**A table of degree of spin polarisation near the Fermi level, volume per atom and net spin moment per atom for crystals that contain iron**

Using GPAW at the PBEsol level, the degree of spin polarisation near the Fermi level, volume per atom and net spin moment per atom were worked out for 19 crystals that contain iron, as the table shows. Unlike the other columns, the mean atomic mass required no calculation beyond the formula.

| crystal | degree of spin polarisation (%) | mean atomic mass (u) | volume per atom (Å³) | net moment per atom (μB) |
|---|---|---|---|---|
| Ti2MnAl2FePd2 (P-4m2) | 26 | 59 | 13.428 | 0.104 |
| BaFe2Se4 (I4/m) | 26 | 81 | 22.291 | 0.208 |
| La2FeO4 (I4/mmm) | 41 | 57 | 13.099 | 0.412 |
| Ti3Fe5 (Im-3m) | 39 | 53 | 12.042 | 0.535 |
| SrHfFe2O6 (R32) | 76 | 47 | 10.670 | 0.590 |
| Fe2TeSe (Pmmn) | 22 | 80 | 16.046 | 0.795 |
| CaZrFe4 (F-43m) | 16 | 59 | 14.311 | 0.906 |
| FePd2Pt (Pmmm) | 30 | 116 | 14.160 | 0.993 |
| Mn3Fe3Si2 (P-6m2) | 10 | 49 | 10.836 | 0.995 |
| FeCuPt2 (P4/mmm) | 60 | 127 | 13.526 | 1.000 |
| FePd3 (Pmmm) | 43 | 94 | 14.025 | 1.001 |
| Fe2NiSi (F-43m) | 49 | 50 | 10.893 | 1.137 |
| FeCoPtRh (Pmmm) | 1 | 103 | 12.844 | 1.310 |
| FeCoPt2 (Pmmm) | 59 | 126 | 13.271 | 1.384 |
| Fe2Pb (P6_3/mmc) | 63 | 106 | 15.189 | 1.533 |
| Mn3Fe4 (R-3m) | 41 | 55 | 10.819 | 1.564 |
| Fe3Co2Ni3 (P-4m2) | 48 | 58 | 10.780 | 1.581 |
| Fe3Co4Pt (Cmmm) | 45 | 75 | 11.602 | 1.892 |
| Fe7Co (Cmmm) | 21 | 56 | 11.000 | 2.147 |

- The largest volume per atom belonged to BaFe2Se4 (22.291 Å³), the smallest to SrHfFe2O6 (10.670 Å³).
- Crystals with a higher mean atomic mass mostly had a larger volume per atom as well.
- One exception was FeCuPt2 compared with BaFe2Se4. Its mean atomic mass was higher, at 127 u versus 81 u, but its volume per atom, at 13.526 Å³, was smaller than the 22.291 Å³ of BaFe2Se4.
- FeCoPt2 and Fe2TeSe likewise went against the trend. With 126 u, FeCoPt2 had a higher mean atomic mass than Fe2TeSe with 80 u, while the volume per atom of FeCoPt2, 13.271 Å³, was smaller than that of Fe2TeSe, 16.046 Å³.
- The mean atomic mass hardly separated BaFe2Se4 from Fe2TeSe (81 u against 80 u). The volume per atom did, at 22.291 Å³ against 16.046 Å³.